The table contains 6 single layers. For each crystal it shows the work function, energy above the bulk and net spin moment per atom, calculated with PBE+D3(BJ) in GPAW 26.7.0.

| crystal | work function (eV) | energy above the bulk (J/m²) | net moment per atom (μB) |
|---|---|---|---|
| VSnS4 | 5.966 | 0.4 | 0.127 |
| TiVS4 | 5.598 | 0.6 | 0.089 |
| CeTe3 | 4.581 | 0.5 | 0.191 |
| TiVTe4 | 4.722 | 0.6 | 0.222 |
| TiCl3 | 5.210 | 0.2 | 0.250 |
| VSnSe2S2 | 5.569 | 0.4 | 0.147 |

VSnS4 has the largest work function, 5.966 eV. CeTe3 has the smallest, 4.581 eV. As a rule of thumb for this table, the larger the net spin moment per atom, the smaller the work function. Not every pair of crystals follows it.

Compare TiCl3 and CeTe3. TiCl3 has the larger net spin moment per atom, 0.250 μB against 0.191 μB. Its work function, however, is larger: 5.210 eV against 4.581 eV. If we take the 3 crystals that contain sulfur, their average work function is 5.711 eV. The remaining crystals average 4.838 eV.